### Crystals of space group P2_1/m: mean nearest-neighbour distance and density

The table lists the mean nearest-neighbour distance and density of 16 crystals of space group P2_1/m. We calculate all values with SevenNet-l3i5 in SevenNet 0.13.0.

```
crystal	mean nearest-neighbour distance (Å)	density (g/cm³)
YSc2N3	2.27	4.827
Pd2SiGe	2.49	8.153
CoPdSi2	2.32	6.851
MoTeO6	1.88	4.631
WMoO6	1.85	5.358
Zr2N2O	2.10	5.745
HfNbCN	2.22	10.546
NaLi2F3	2.06	2.581
Ge2SiN4	1.79	4.546
TiVO4	1.81	2.660
AuPtSi2	2.42	10.903
Co4SiGe	2.34	8.343
NiPdGe2	2.41	8.446
Si2GeN4	1.76	3.891
NiPtGe2	2.41	10.856
PbSO3	1.75	6.129
```

Pd2SiGe has the largest mean nearest-neighbour distance in the table (2.49 Å), and PbSO3 has the smallest mean nearest-neighbour distance (1.75 Å). The mean nearest-neighbour distance and the density mostly rise together: a larger mean nearest-neighbour distance usually comes with a higher density. NaLi2F3 does not follow this trend. Its mean nearest-neighbour distance is larger than that of PbSO3 (2.06 Å against 1.75 Å), but its density is lower (2.581 g/cm³ against 6.129 g/cm³).